Mean nearest-neighbour distance and minimum direct gap of 15 films with (010) faces that contain arsenic, from PBE calculations in GPAW.

```
crystal           crystal structure    film  mean nearest-neighbour distance (Å)  minimum direct gap (eV)
Ba3Zn2As4(010)                 C2/m   4.5 Å                                2.689                     0.45
BaGa2As2(010)                P2_1/c  15.2 Å                                2.646                     0.71
In3SbAsP(010)                    Cm   8.9 Å                                2.626                     0.91
In3AsP2(010)                   Imm2  19.2 Å                                2.581                     0.57
Ga3Sb2As(010)                  Imm2  12.9 Å                                2.561                     0.36
AlGa3Bi2As2(010)                 Cm  10.8 Å                                2.558                     0.44
Ga3SbAs2(010)                  Imm2  12.6 Å                                2.526                     0.57
Ga5Sb2As3(010)                   Cm   8.4 Å                                2.522                     1.01
Ga2InAs3(010)                  Imm2   6.2 Å                                2.521                     0.98
Al3SbAs2(010)                  Imm2  12.5 Å                                2.509                     1.17
AlGa2As3(010)                  Imm2  18.3 Å                                2.481                     1.05
Al2GaAs3(010)                  Imm2  18.3 Å                                2.475                     1.36
AlGa4As5(010)                    Cm   8.2 Å                                2.475                     1.28
Ga3AlAs4(010)                    Cm   8.1 Å                                2.462                     1.54
AlGa3InAs5(010)                  Cm   4.1 Å                                2.457                     1.69
```

Minimum direct gap tends to fall as mean nearest-neighbour distance rises in this table. BaGa2As2(010) and AlGa3Bi2As2(010) go against this. BaGa2As2(010) has the larger mean nearest-neighbour distance (2.646 Å against 2.558 Å) but a larger minimum direct gap (0.71 eV against 0.44 eV).